Calculated net spin moments per atom of crystals that contain platinum

The table lists 17 crystals that contain platinum with their net spin moments per atom, calculated with PBEsol in SIESTA 5.4.2. The calculations used structures previously relaxed with r2SCAN. Unlike the other columns, the mean atomic mass is fixed by the formula.

```
crystal,structure,net moment per atom (μB),mean atomic mass (u)
Al3CoNiPt,Amm2,0.113,66
VPtSi,Pnma,0.286,91
Co3Ni3PtW,P-4m2,0.430,91
FeNiCu5Pt,Amm2,0.464,78
CoPt7,Fm-3m,0.491,178
CoNi6Pt,Pmm2,0.771,76
Fe2NiCu4Pt,Amm2,0.874,77
MnFePt6,P4/mmm,1.093,160
CoPt,P4/mmm,1.127,127
Fe2PtSi,F-43m,1.296,84
GaFe2Pt,F-43m,1.309,94
Fe2PtSn,F-43m,1.366,106
Fe3Ni3Pt2,P-4m2,1.431,92
Fe4NiCu2Pt,Amm2,1.500,76
Co7Pt,Fm-3m,1.501,76
Fe3Co3Pt2,P-4m2,1.780,92
Fe6NiPt,P-6m2,2.156,74
```

The mean atomic mass is of no clear help in judging the net spin moment per atom for these crystals.